Calculated mean nearest-neighbour distance and density of states near the Fermi level of crystals of space group I-4m2

For 18 crystals of space group I-4m2, the mean nearest-neighbour distance and density of states near the Fermi level were calculated with SIESTA at the PBEsol level and are given in the table. The mean atomic mass is not a result of the calculations. It follows directly from the chemical formula.

```json
[
  {"crystal": "InSnO4", "mean nearest-neighbour distance (Å)": 2.09, "mean atomic mass (u)": 50, "DOS within 0.2 eV of the Fermi level (states/eV per atom)": 1.2},
  {"crystal": "Ti4AsC", "mean nearest-neighbour distance (Å)": 2.17, "mean atomic mass (u)": 46, "DOS within 0.2 eV of the Fermi level (states/eV per atom)": 1.0},
  {"crystal": "MnFeNi2", "mean nearest-neighbour distance (Å)": 2.46, "mean atomic mass (u)": 57, "DOS within 0.2 eV of the Fermi level (states/eV per atom)": 0.8},
  {"crystal": "NbRuO4", "mean nearest-neighbour distance (Å)": 2.00, "mean atomic mass (u)": 43, "DOS within 0.2 eV of the Fermi level (states/eV per atom)": 0.6},
  {"crystal": "TiVO4", "mean nearest-neighbour distance (Å)": 1.91, "mean atomic mass (u)": 27, "DOS within 0.2 eV of the Fermi level (states/eV per atom)": 0.5},
  {"crystal": "NiCu2Ag", "mean nearest-neighbour distance (Å)": 2.60, "mean atomic mass (u)": 73, "DOS within 0.2 eV of the Fermi level (states/eV per atom)": 0.5},
  {"crystal": "GaSi", "mean nearest-neighbour distance (Å)": 2.59, "mean atomic mass (u)": 49, "DOS within 0.2 eV of the Fermi level (states/eV per atom)": 0.4},
  {"crystal": "GeSn", "mean nearest-neighbour distance (Å)": 2.86, "mean atomic mass (u)": 96, "DOS within 0.2 eV of the Fermi level (states/eV per atom)": 0.4},
  {"crystal": "ZrZnAgC2", "mean nearest-neighbour distance (Å)": 2.10, "mean atomic mass (u)": 58, "DOS within 0.2 eV of the Fermi level (states/eV per atom)": 0.4},
  {"crystal": "SiGe", "mean nearest-neighbour distance (Å)": 2.58, "mean atomic mass (u)": 50, "DOS within 0.2 eV of the Fermi level (states/eV per atom)": 0.4},
  {"crystal": "BaMgGa3", "mean nearest-neighbour distance (Å)": 2.82, "mean atomic mass (u)": 74, "DOS within 0.2 eV of the Fermi level (states/eV per atom)": 0.3},
  {"crystal": "SrCuAgGe2", "mean nearest-neighbour distance (Å)": 2.69, "mean atomic mass (u)": 81, "DOS within 0.2 eV of the Fermi level (states/eV per atom)": 0.3},
  {"crystal": "SrCuAuGe2", "mean nearest-neighbour distance (Å)": 2.70, "mean atomic mass (u)": 99, "DOS within 0.2 eV of the Fermi level (states/eV per atom)": 0.3},
  {"crystal": "SrMnAgAs2", "mean nearest-neighbour distance (Å)": 2.73, "mean atomic mass (u)": 80, "DOS within 0.2 eV of the Fermi level (states/eV per atom)": 0.3},
  {"crystal": "SrMnAuAs2", "mean nearest-neighbour distance (Å)": 2.73, "mean atomic mass (u)": 98, "DOS within 0.2 eV of the Fermi level (states/eV per atom)": 0.2},
  {"crystal": "Si2C", "mean nearest-neighbour distance (Å)": 1.99, "mean atomic mass (u)": 23, "DOS within 0.2 eV of the Fermi level (states/eV per atom)": 0.2},
  {"crystal": "Ge5SnPb4", "mean nearest-neighbour distance (Å)": 2.73, "mean atomic mass (u)": 131, "DOS within 0.2 eV of the Fermi level (states/eV per atom)": 0.2},
  {"crystal": "In5As2N3", "mean nearest-neighbour distance (Å)": 2.31, "mean atomic mass (u)": 77, "DOS within 0.2 eV of the Fermi level (states/eV per atom)": 0.1}
]
```

There is a tendency for the mean atomic mass to be higher in crystals whose mean nearest-neighbour distance is larger. One exception is GaSi. Its mean nearest-neighbour distance is larger than that of ZrZnAgC2 (2.59 Å against 2.10 Å), but its mean atomic mass, 49 u, is lower than that of ZrZnAgC2, 58 u. The mean nearest-neighbour distance ranges from 1.91 Å for TiVO4 to 2.86 Å for GeSn.